The table lists the band gaps of 9 crystals of space group P6_3mc, calculated with HSE06 in VASP. Relaxation of the structures was done earlier with r2SCAN, not with the method used here. The mean atomic mass column is derived from the formula, not computed.

```
crystal  mean atomic mass (u)  band gap (eV)
CaAlPO                   28.5          3.185
GeC                      42.3          3.019
SnC                      65.4          1.679
LiBeSb                   45.9          1.295
SrSnS3                   60.5          1.145
KSnSb                    93.2          0.691
In4PN3                   66.5          0.466
CaAuSb                  119.6          0.000
CuS                      47.8          0.000
```

Crystals with a larger band gap mostly have a lower mean atomic mass. Not all crystals follow this. KSnSb has a larger band gap than CuS (0.691 eV against 0.000 eV) but a higher mean atomic mass (93.2 u against 47.8 u).